# Table of work function, density of states near the Fermi level and mean nearest-neighbour distance for films that contain lanthanum

The table lists the work function, density of states near the Fermi level and mean nearest-neighbour distance of 12 films that contain lanthanum, which we calculate with PBE in the unnamed code.

```
crystal,crystal structure,film,work function (eV),DOS within 0.2 eV of the Fermi level (states/eV per atom),mean nearest-neighbour distance (Å)
LaCu2Si2(100),I4/mmm,4.2 Å,3.710,0.41,2.498
La2NiS4(100),I4/mmm,4.7 Å,5.209,0.65,2.505
LaZnNiSi(100),Cmmm,8.3 Å,3.640,0.62,2.543
CaLaCu4Ge4(010),C2/m,6.3 Å,3.971,0.48,2.566
LaIrGe3(100),I4mm,11.2 Å,3.958,0.37,2.599
LaSiGe(100),I-4m2,8.6 Å,3.142,0.50,2.668
Ba5LaAl4Si4(010),–,"10 Å, La at the surface",2.988,0.74,2.862
LaPd3(111),Cu3Au type,9.8 Å,3.543,0.33,2.907
La2ScTaTe2(100),–,"9 Å, Ta at the surface",3.001,1.05,2.918
LaI(11-20),NiAs type,8.0 Å,2.381,1.02,3.255
La3In(111),Cu3Au type,11.7 Å,3.046,1.37,3.428
LaY(11-20),R3m,5.5 Å,2.805,2.13,3.481
```

LaY(11-20) has the largest mean nearest-neighbour distance in the table, 3.481 Å, and LaCu2Si2(100) has the smallest mean nearest-neighbour distance, 2.498 Å. Sorting the rows by mean nearest-neighbour distance shows that the work function mostly drops along the way, so a larger mean nearest-neighbour distance tends to mean a smaller work function. CaLaCu4Ge4(010) and LaCu2Si2(100) go against this tendency: CaLaCu4Ge4(010) has the larger mean nearest-neighbour distance (2.566 Å against 2.498 Å), yet its work function is larger, 3.971 eV against 3.710 eV. A second exception involves LaIrGe3(100) and LaZnNiSi(100): LaIrGe3(100) has the larger mean nearest-neighbour distance (2.599 Å against 2.543 Å), yet its work function is larger than that of LaZnNiSi(100) (3.958 eV against 3.640 eV).